# Computed distance to the site's neighbours and change in volume per atom for a set of nickel-doped crystals that contain gold

Below are 9 nickel-doped crystals that contain gold with their distance to the site's neighbours and change in volume per atom. All values were calculated with EAM using LAMMPS.

```
crystal,crystal structure,defect,mean distance to neighbours (Å),change in volume (%)
CuAu2,P-3m1,"Ni-doped, cell of 27 atoms",2.7558,-0.13
CuAu,P4/mmm,"Ni-doped, cell of 32 atoms",2.7221,-0.21
AuPd,R-3m,"Ni-doped, +1% biaxial strain in the (0001) plane, cell of 32 atoms",2.7929,-0.43
MgAuPd6,P4/mmm,"Ni-doped, cell of 32 atoms",2.7366,-0.56
Au3Pt,Cu3Au type,"Ni-doped, cell of 32 atoms",2.8272,-0.69
AuPt,R-3m,"Ni-doped, cell of 32 atoms",2.7876,-0.84
AuPt7,Fm-3m,"Ni-doped, cell of 32 atoms",2.7399,-0.93
Au,fcc,"Ni-doped, cell of 27 atoms",2.8379,-1.16
Cu3Au,Cu3Au type,"Ni-doped, cell of 32 atoms",2.5957,-1.53
```

Here change in volume per atom and distance to the site's neighbours vary without a clear connection. Change in volume per atom ranges from -1.53 % for Ni-doped Cu3Au to -0.13 % for Ni-doped CuAu2.